### Distance to the site's neighbours and change in volume per atom of point defects in crystals that contain silicon

Here we give the distance to the site's neighbours and change in volume per atom for 7 point defects in crystals that contain silicon. These are calculated values, obtained with r2SCAN in VASP 6.6.1.

| crystal | crystal structure | defect | mean distance to neighbours (Å) | change in volume (%) |
|---|---|---|---|---|
| SrSi2 | P4_132 | 25% Ba | 3.3513 | 2.4 |
| MoSi | P2_13 | 25% Ga | 2.8214 | 2.3 |
| SiGe5Sn2 | P3m1 | 12.5% In | 2.5681 | −0.1 |
| Si | Ia-3 | 6.25% As | 2.4418 | 0.4 |
| Si3Sn3N8 | P-6 | C-doped, cell of 28 atoms | 1.8351 | 1.7 |
| Si5C | P-6m2 | 10% B | 1.6656 | −8.2 |
| Si2Ge2SnC | P3m1 | 25% B, −2% biaxial strain in the (0001) plane | 1.5559 | −1.4 |

Si5C with 10% B and SrSi2 with 25% Ba mark the lower and upper limits of the change in volume per atom, with −8.2 % and 2.4 % respectively. Crystals with a larger change in volume per atom tend to have a larger distance to the site's neighbours as well, though not without exceptions. C-doped Si3Sn3N8 goes against the trend when set beside SiGe5Sn2 with 12.5% In. Its change in volume per atom is larger, 1.7 % against −0.1 %, while its distance to the site's neighbours is smaller, 1.8351 Å against 2.5681 Å.